Listed in the table are the density and volume per atom of 8 crystals of two elements, computed with revPBE+D3 using the VASP code. The column with the mean atomic mass follows from the formula alone, not from the calculations.

```
crystal              density (g/cm³)  volume per atom (Å³)  mean atomic mass (u)
GdB2 (P6/mmm)                    8.3                  12.0                 59.62
Mg3Sb2 (P-3m1)                   4.0                  26.0                 63.29
WO3 (P4/nmm)                     6.7                  14.3                 57.96
GaF (zinc blende)                2.9                  25.1                 44.36
MoSe2 (P6_3/mmc)                 6.8                  20.5                 84.63
HoSe (CsCl type)                 8.8                  23.1                121.95
MgO2 (Pa-3)                      3.2                   9.8                 18.77
Au2Pb (cubic Laves)             15.0                  22.1                200.38
```

At one end of the range is Au2Pb, whose density is highest in the table at 15.0 g/cm³, and at the other end is GaF, whose density is lowest, at 2.9 g/cm³. If you sort the table by density, you will find that a higher density generally means a higher mean atomic mass. Look at GdB2 and Mg3Sb2 to see that the rule is not strict: GdB2 has a higher density (8.3 g/cm³ against 4.0 g/cm³), but a lower mean atomic mass (59.62 u against 63.29 u). The lower density of Mg3Sb2 compared with GdB2 comes from the larger space its atoms occupy, 26.0 Å³ per atom against 12.0 Å³. This is enough to overcome the heavier atoms of Mg3Sb2, because density is simply mass per atom divided by volume per atom.